All band gap and effective hole mass values for the 9 crystals of space group Cm below were calculated in CP2K 2026.2 at the rev-vdW-DF2 level.

| crystal | band gap (eV) | hole mass (mₑ) |
|---|---|---|
| ScSbTe2Se | 0.392 | 0.28 |
| Hf5Se7S3 | 0.595 | 0.26 |
| WMoO4 | 0.745 | 0.47 |
| As2SeS2 | 0.773 | 0.30 |
| YAl2In3N6 | 0.846 | 1.14 |
| WMoTe2S2 | 0.874 | 1.55 |
| W3Se2S4 | 0.945 | 0.73 |
| W2MoSe2S4 | 0.966 | 0.79 |
| YScAl4N6 | 2.595 | 1.48 |

There is a general tendency for the effective hole mass to be larger in crystals whose band gap is larger. This is not without exceptions. W3Se2S4, whose band gap of 0.945 eV is larger than that of YAl2In3N6 (0.846 eV), has an effective hole mass of 0.73 mₑ, which is smaller than the 1.14 mₑ of YAl2In3N6.